The table lists the distance to the site's neighbours, change in volume per atom and substitution energy of 7 cadmium-doped crystals. All values were calculated with PET-OMAD-S in UPET 0.3.1.

```json
[
  {"crystal": "AlCo2Si2", "crystal structure": "P-3m1", "defect": "Cd-doped, cell of 45 atoms", "mean distance to neighbours (Å)": 2.4670, "change in volume (%)": 1.378, "substitution energy (eV)": 2.376},
  {"crystal": "In5BN6", "crystal structure": "P31m", "defect": "Cd-doped, cell of 36 atoms", "mean distance to neighbours (Å)": 2.3086, "change in volume (%)": 0.210, "substitution energy (eV)": 1.202},
  {"crystal": "GaPd5As", "crystal structure": "P4/mmm", "defect": "Cd-doped, cell of 28 atoms", "mean distance to neighbours (Å)": 2.8148, "change in volume (%)": 1.113, "substitution energy (eV)": 0.787},
  {"crystal": "Al2GaIn2Sb5", "crystal structure": "Imm2", "defect": "Cd-doped, cell of 30 atoms", "mean distance to neighbours (Å)": 2.7671, "change in volume (%)": -0.215, "substitution energy (eV)": 0.424},
  {"crystal": "GaInSb2", "crystal structure": "Cm", "defect": "Cd-doped, cell of 24 atoms", "mean distance to neighbours (Å)": 2.7549, "change in volume (%)": -0.395, "substitution energy (eV)": 0.422},
  {"crystal": "Al4Ag3", "crystal structure": "I4/mmm", "defect": "Cd-doped, cell of 35 atoms", "mean distance to neighbours (Å)": 2.8770, "change in volume (%)": 0.925, "substitution energy (eV)": 0.337},
  {"crystal": "InAuTe2", "crystal structure": "P3m1", "defect": "Cd-doped, cell of 36 atoms", "mean distance to neighbours (Å)": 2.8497, "change in volume (%)": -0.547, "substitution energy (eV)": -0.317}
]
```

Of all entries, Cd-doped Al4Ag3 has the largest distance to the site's neighbours (2.8770 Å). Cd-doped In5BN6 has the smallest (2.3086 Å). The substitution energy tends to be lower in crystals whose distance to the site's neighbours is larger. For Cd-doped GaPd5As and Cd-doped GaInSb2 the order is not as expected. Cd-doped GaPd5As has a larger distance to the site's neighbours (2.8148 Å against 2.7549 Å) and a higher substitution energy (0.787 eV against 0.422 eV). Each defect is neutral, and its energy is for atoms exchanged with the pure elements.